The table contains 11 crystals that contain zinc together with their minimum optical phonon frequency and transverse speed of sound, which were calculated with PET-OMat-S in UPET.

```
crystal            min. optical phonon at Γ (cm⁻¹)  transverse speed of sound (km/s)
ZnHgSe2 (P6_3mc)                              22.0                               1.7
ZnCd7Se8 (P3m1)                               17.9                               1.7
ZnCr2Te4 (spinel)                             64.1                               1.9
HfZnCu2S4 (I-4)                               64.0                               2.0
Mg4ZnTe3S2 (R3m)                              28.2                               2.1
Zn3Cd2TeS4 (R3m)                              27.0                               2.1
MgZn3CdSe5 (Imm2)                             40.7                               2.1
MgZnCd2S4 (Pm)                                45.0                               2.3
CdZnS2 (P-4m2)                                69.3                               2.4
MnZnGe (P4/nmm)                               92.4                               2.7
MgZnTe2O8 (P2)                               121.5                               3.3
```

The minimum optical phonon frequency ranged from 17.9 cm⁻¹ for ZnCd7Se8 to 121.5 cm⁻¹ for MgZnTe2O8. I found that a higher minimum optical phonon frequency usually went together with a higher transverse speed of sound. This did not hold for ZnCr2Te4 and Mg4ZnTe3S2. The minimum optical phonon frequency of ZnCr2Te4 was higher, 64.1 cm⁻¹ against 28.2 cm⁻¹, yet its transverse speed of sound was lower, 1.9 km/s against 2.1 km/s. For the 3 crystals that contain selenium, the mean minimum optical phonon frequency came to 26.9 cm⁻¹, compared with 63.9 cm⁻¹ for all the others.